The table below lists the calculated maximum zone-centre phonon frequency without LO shift, product of resistivity and mean free path and transverse speed of sound of 18 crystals of space group I-4m2. All values were obtained with r2SCAN in the unnamed code.

| crystal | max. phonon at Γ, no LO shift (cm⁻¹) | resistivity × mean free path (×10⁻¹⁶ Ω m²) | transverse speed of sound (km/s) |
|---|---|---|---|
| Ti2Mo2CN | 738.7 | 11.11 | 3.44 |
| Zr2Mo2CN | 658.3 | 14.95 | 3.08 |
| VMoC | 783.2 | 11.35 | 3.98 |
| AlCu2Pt | 287.2 | 9.13 | 2.23 |
| TiMoC | 754.9 | 16.65 | 3.89 |
| HfPtRuSi2 | 571.2 | 13.49 | 2.92 |
| VWC | 834.6 | 10.84 | 3.27 |
| WMoC | 749.4 | 12.53 | 3.78 |
| CuAg2Sn | 156.9 | 13.34 | 1.43 |
| ZrPtRuSi2 | 545.3 | 13.40 | 3.29 |
| TiAl2Ag | 327.1 | 9.59 | 3.20 |
| HfNiRuSi2 | 543.2 | 12.78 | 3.30 |
| AlCuPt2 | 232.1 | 10.60 | 1.72 |
| TiPtRuSi2 | 579.7 | 12.70 | 2.90 |
| AlCuRu2 | 298.3 | 9.25 | 2.71 |
| Ta2Mo2CN | 665.4 | 12.00 | 3.51 |
| TiWC | 798.4 | 16.83 | 3.20 |
| HfPdRuSi2 | 555.3 | 12.93 | 3.07 |

As a rule, though not without exceptions, a higher transverse speed of sound goes along with a higher maximum zone-centre phonon frequency without LO shift in this set. The trend does not hold for HfNiRuSi2 and Zr2Mo2CN. Although the transverse speed of sound of HfNiRuSi2, 3.30 km/s, is higher than that of Zr2Mo2CN, 3.08 km/s, its maximum zone-centre phonon frequency without LO shift is lower, at 543.2 cm⁻¹ against 658.3 cm⁻¹. The transverse speed of sound of VWC (3.27 km/s) is close to that of HfNiRuSi2 (3.30 km/s), whereas their maximum zone-centre phonon frequency without LO shift is clearly different (834.6 cm⁻¹ and 543.2 cm⁻¹).